This covers 7 point defects in crystals that contain fluorine. For each one the table gives distance to the site's neighbours and change in volume per atom, calculated with PBE in GPAW 26.7.0.

```
crystal	crystal structure	defect	mean distance to neighbours (Å)	change in volume (%)
CsKF2	P4/mmm	Ba-doped, cell of 32 atoms	2.642	1.5
CoF2	P4_2/mnm	Fe-doped, cell of 24 atoms	2.069	0.4
PbF2	Pnma	Au-doped, cell of 24 atoms	2.555	0.0
BaF2	fluorite	12.5% Cs	2.941	3.4
VF3	R-3c	12.5% Hf	2.010	5.1
KMnF3	cubic perovskite	14.3% Cu	2.169	-2.2
Rb2NaYF6	Fm-3m	Zr-doped, cell of 40 atoms	2.103	-0.2
```

Sorting by distance to the site's neighbours doesn't put the changes in volume per atom in any clear order. For change in volume per atom, VF3 with 12.5% Hf is at the top with 5.1 %. KMnF3 with 14.3% Cu is at the bottom with -2.2 %.